### Densities in crystals of two elements

The densities shown here were calculated for 13 crystals of two elements with the unnamed plane-wave code at the RPBE+D4 level. Mean atomic mass follows from the formula alone and is not a result of the calculations.

```
crystal    structure  density (g/cm³)  mean atomic mass (u)
HgTe     zinc blende              7.8                 164.1
SnSb       rock salt              7.2                 120.2
TlCl       CsCl type              6.4                 119.9
WC         rock salt             15.9                  97.9
AgBr       rock salt              6.6                  93.9
ScAs       rock salt              5.0                  59.9
LiAg       CsCl type              6.2                  57.4
MoSi2         I4/mmm              6.5                  50.7
TiSi2           Fddd              4.2                  34.7
TiAl3         I4/mmm              3.5                  32.2
TiC        rock salt              5.0                  29.9
NaF        rock salt              2.6                  21.0
LiF        CsCl type              2.5                  13.0
```

Crystals with higher densities mostly have higher mean atomic masses as well. The trend does not always hold. WC has a higher density than SnSb (15.9 g/cm³ against 7.2 g/cm³), yet its mean atomic mass is lower: 97.9 u compared with 120.2 u.

Density is mean atomic mass over volume per atom. For SnSb, the volume per atom is 27.9 Å³, against 10.2 Å³ for WC. This is why SnSb is the less dense of the two, even though its atoms are heavier. A further case is AgBr against TlCl. Although AgBr has the higher density (6.6 g/cm³ versus 6.4 g/cm³), its mean atomic mass is lower, at 93.9 u compared with 119.9 u for TlCl. Volume per atom explains why TlCl is less dense than AgBr despite its heavier atoms: 31.0 Å³ for TlCl against 23.5 Å³ for AgBr. Density equals mean atomic mass over volume per atom, so the volume difference decides the comparison. For TlCl the density is 6.4 g/cm³, for MoSi2 it is 6.5 g/cm³, almost the same. The mean atomic mass, by contrast, is 119.9 u for TlCl and 50.7 u for MoSi2. The highest density belongs to WC with 15.9 g/cm³, the lowest density to LiF with 2.5 g/cm³.